**Calculated bulk modulus, volume per atom and transverse speed of sound of crystals of space group Cmmm**

We report here the bulk modulus, volume per atom and transverse speed of sound of 11 crystals of space group Cmmm. Each value comes from a PBEsol calculation run in the unnamed plane-wave code.

| crystal | bulk modulus (GPa) | volume per atom (Å³) | transverse speed of sound (km/s) |
|---|---|---|---|
| TiSnO4 | 209.4 | 11.26 | 4.20 |
| Hf3NbN4 | 292.5 | 11.19 | 3.66 |
| SnPb3Te4 | 45.3 | 32.86 | 1.89 |
| Mo5B6 | 328.1 | 9.73 | 4.92 |
| TiIrO4 | 261.3 | 10.51 | 3.53 |
| CaSnS2 | 61.4 | 23.12 | 2.88 |
| Hf2SiGeO8 | 238.8 | 10.56 | 4.02 |
| SnPb5Se2S4 | 58.2 | 26.22 | 2.01 |
| SiSn2PbO8 | 193.0 | 11.40 | 3.52 |
| In3Ni2Au | 112.4 | 18.40 | 2.13 |
| AlMoO4 | 244.4 | 9.84 | 5.14 |

- When the crystals are compared pairwise, the one with the higher bulk modulus mostly has the smaller volume per atom.
- Not every pair follows the rule. For Hf3NbN4 the bulk modulus is 292.5 GPa and for AlMoO4 it is 244.4 GPa, yet the volume per atom of Hf3NbN4 (11.19 Å³) is larger than that of AlMoO4 (9.84 Å³).
- If the table is split into the 3 crystals that contain lead and the remainder, the mean volume per atom is 23.49 Å³ in the first group and 13.08 Å³ in the second.